The table lists the calculated density, transverse speed of sound, longitudinal speed of sound and formation energy of 7 crystals that contain tin. All values were obtained with MACE-MPA-0 in MACE.

| crystal | density (g/cm³) | transverse speed of sound (km/s) | longitudinal speed of sound (km/s) | formation energy (eV/atom) |
|---|---|---|---|---|
| TaSnC2 (P-4m2) | 8.588 | 2.0 | 4.34 | 0.42 |
| Co3Cu3Sn2 (Pmm2) | 9.304 | 2.2 | 4.60 | 0.07 |
| Ag2AuSn (P-6m2) | 10.903 | 1.1 | 2.75 | 0.04 |
| MgSnP (P4/nmm) | 4.214 | 2.4 | 4.59 | -0.26 |
| ZrWSn2S8 (C2/m) | 4.570 | 2.3 | 3.90 | -0.68 |
| SrCaSn2O6 (Fm-3m) | 5.602 | 3.9 | 6.79 | -2.28 |
| Ba3ZrSn2O9 (P-3m1) | 6.572 | 3.5 | 6.12 | -2.69 |

Where the transverse speed of sound is higher, the longitudinal speed of sound is mostly higher too. Counter to this tendency, the longitudinal speed of sound of MgSnP (4.59 km/s) is lower than that of Co3Cu3Sn2 (4.60 km/s), even though the transverse speed of sound of MgSnP is higher (2.4 km/s vs 2.2 km/s). With 3.9 km/s, SrCaSn2O6 has the highest transverse speed of sound of all crystals in the table, whereas the transverse speed of sound of Ag2AuSn is lowest, at 1.1 km/s.